# Values of lattice parameter a, formation energy and density of states near the Fermi level for crystals of space group P3m1 that contain carbon

This table lists the lattice parameter a, formation energy and density of states near the Fermi level of 18 crystals of space group P3m1 that contain carbon, calculated with PBE in VASP 6.6.1. The mean atomic mass column comes straight from the chemical formula, not from the calculations.

```
crystal     a (Å)  mean atomic mass (u)  formation energy (eV/atom)  DOS within 0.2 eV of the Fermi level (states/eV per atom)
Ge2Pb5C3     3.76                121.73                        1.06                                                      0.250
Si2Ge3C      3.75                 47.68                        0.39                                                      0.081
CaGeCO       3.74                 35.18                       −0.02                                                      0.986
AlWAsC       3.61                 74.44                        0.32                                                      0.559
TaGeSnC      3.36                 96.08                        0.67                                                      0.531
W4MoAs4C     3.22                114.30                        0.15                                                      0.488
Zr2VCN2      3.20                 45.57                       −1.25                                                      0.414
HfTaMoC3     3.18                 81.90                       −0.54                                                      0.411
VSi4SnC4     3.18                 33.00                        0.29                                                      0.329
TaSi4C5      3.15                 35.33                       −0.09                                                      0.265
ZrWC         3.14                 95.69                       −0.38                                                      0.519
V4MoAs4C     3.14                 61.14                       −0.30                                                      0.501
HfNb3Mo2C3   3.13                 76.13                       −0.45                                                      0.507
TaSi3Ge2C2   3.02                 54.31                        0.20                                                      0.363
Nb2Mo2CN3    2.93                 53.97                       −0.63                                                      0.336
Ta2Mo2CN3    2.93                 75.98                       −0.63                                                      0.312
Ti2Mo2CN3    2.89                 42.71                       −0.74                                                      0.541
NbCr2CN2     2.80                 39.49                       −0.44                                                      0.368
```

- Ge2Pb5C3 comes out on top for lattice parameter a with 3.76 Å, while NbCr2CN2 sits at the bottom with 2.80 Å.
- In most cases, the crystals with a higher formation energy also show a larger lattice parameter a.
- Not every pair fits. The formation energy of TaSi3Ge2C2 is higher than that of Zr2VCN2 (0.20 eV/atom against −1.25 eV/atom), and still the lattice parameter a of TaSi3Ge2C2 is smaller (3.02 Å against 3.20 Å).
- The mean lattice parameter a is 3.53 Å across the 5 crystals that contain germanium, compared with 3.12 Å across the others.